## Crystals of space group R3m: formation energy and maximum atomic spin moment

The table lists the formation energy and maximum atomic spin moment of 6 crystals of space group R3m, calculated with LDA in Quantum ESPRESSO 7.5. Unlike the other columns, the mean atomic mass is taken from the formula.

| crystal | formation energy (eV/atom) | max. spin moment of an atom (μB) | mean atomic mass (u) |
|---|---|---|---|
| Fe4CoNiPd2 | 0.13 | 2.85 | 69 |
| Co2Ni2Cu | 0.04 | 1.62 | 60 |
| Hf2NbCr2N5 | -1.39 | 1.71 | 62 |
| MnZnTe2 | 0.01 | 4.02 | 94 |
| Fe3Co2Pd2 | 0.13 | 2.59 | 71 |
| Fe4CoNiPt2 | 0.05 | 2.81 | 91 |

The maximum atomic spin moment ranges from 1.62 μB for Co2Ni2Cu to 4.02 μB for MnZnTe2. A higher mean atomic mass tends to go with a larger maximum atomic spin moment. One exception is Fe3Co2Pd2 compared with Fe4CoNiPd2: a higher mean atomic mass (71 u against 69 u), but a smaller maximum atomic spin moment (2.59 μB against 2.85 μB).